# Minimum direct gap and static permittivity for a set of crystals that contain fluorine

Calculations with PBE in VASP were carried out for 11 crystals that contain fluorine, and the resulting minimum direct gap and static permittivity are collected in the table. The mean atomic mass in the table is not a result of the calculations but follows directly from the formula.

\begin{tabular}{lrrrr}
\hline
crystal & structure & minimum direct gap (eV) & static relative permittivity & mean atomic mass (u) \\
\hline
NaBiF4 & R-3m & 4.5 & 20.30 & 51.3 \\
Mg3CdF8 & Pm-3m & 4.8 & 12.66 & 28.1 \\
Li2ZrF6 & P-31m & 6.8 & 10.28 & 24.3 \\
CaF2 & Pmc2\_1 & 6.6 & 9.15 & 26.0 \\
ScF3 & ReO3 type & 6.6 & 8.41 & 25.5 \\
LaF3 & ReO3 type & 6.9 & 7.27 & 49.0 \\
RbF & rock salt & 5.5 & 7.23 & 52.2 \\
CaF2 & rutile & 6.7 & 6.59 & 26.0 \\
MgF2 & rutile & 6.9 & 5.43 & 20.8 \\
MgF2 & P4\_2/mnm & 6.9 & 5.43 & 20.8 \\
AlF3 & R-3c & 7.6 & 4.98 & 21.0 \\
\hline
\end{tabular}

Static permittivity and minimum direct gap run roughly against each other: the crystals with a higher static permittivity mostly have a smaller minimum direct gap. A counterexample is given by Li2ZrF6 and RbF. Although Li2ZrF6 has the higher static permittivity (10.28 against 7.23), a larger minimum direct gap is obtained for it (6.8 eV against 5.5 eV). LaF3 and RbF have almost the same static permittivity (7.27 and 7.23), but clearly differ in minimum direct gap (6.9 eV and 5.5 eV). The highest static permittivity in the table is found for NaBiF4 (20.30), and the lowest static permittivity for AlF3 (4.98).